We ran PBEsol calculations in VASP 6.6.1 on 8 crystals that contain oxygen, and the table shows the resulting minimum direct gap and volume per atom.

\begin{tabular}{lrrr}
\hline
crystal & structure & minimum direct gap (eV) & volume per atom (Å³) \\
\hline
Ba3ZrHf2O9 & P-3m1 & 3.56 & 14.47 \\
Sr3LaTa3O12 & R3m & 3.21 & 12.99 \\
Mg3Hg2O5 & R-3m & 0.56 & 11.28 \\
YSbO4 & I4\_1/amd & 2.38 & 14.59 \\
ZrSnPb2O6 & I4mm & 2.61 & 14.05 \\
TaVP2O10 & Amm2 & 1.93 & 13.04 \\
ZrHf2SiO8 & Pmm2 & 1.79 & 10.44 \\
LiScPb2O6 & P-31m & 1.57 & 12.64 \\
\hline
\end{tabular}

The minimum direct gap ranges from 0.56 eV for Mg3Hg2O5 up to 3.56 eV for Ba3ZrHf2O9. As a rule of thumb for this table, a larger volume per atom goes along with a larger minimum direct gap, though not in every case. YSbO4 and Sr3LaTa3O12 break the pattern: YSbO4 has the larger volume per atom of the two (14.59 Å³ versus 12.99 Å³), and still its minimum direct gap (2.38 eV) is smaller than that of Sr3LaTa3O12 (3.21 eV).